## Table of electron affinity and mean nearest-neighbour distance for sheets that contain sulfur

For 17 sheets that contain sulfur I ran rVV10 calculations in the unnamed plane-wave code to get the electron affinity and mean nearest-neighbour distance. The values are in the table.

```
crystal	form	electron affinity (eV)	mean nearest-neighbour distance (Å)
Sn3Se3S	single layer	4.841	2.6972
In2SiS3	2 layers	3.142	2.4000
Zr2Hf3SeS9	2 layers	5.352	2.5788
As2Te2S	parallel, Te over Te	4.337	2.8154
V2Pd3S8	3 layers	5.524	2.2052
MoSeS	4 layers	4.349	2.4770
ZrSeS	2 layers	5.350	2.6239
GaS	2 layers	4.423	2.3737
NbSnSeS3	2 layers	5.672	2.5054
PdS2	2 layers	4.719	2.2027
Nb2Sn3S10	single layer	5.729	2.4963
ZrHf2Se4S2	single layer	5.127	2.6286
HfTiSe2S2	single layer	5.569	2.5274
Hf2TiSe4S2	single layer	5.465	2.5846
SbS2	4 layers	4.006	2.3554
Pt2Sn3S10	2 layers	5.132	2.5112
AgBP2S6	2 layers	4.663	2.0582
```

I checked whether the mean nearest-neighbour distance tracks the electron affinity, and in this set it does not in any clear way. The mean nearest-neighbour distance runs from 2.0582 Å for AgBP2S6 up to 2.8154 Å for As2Te2S.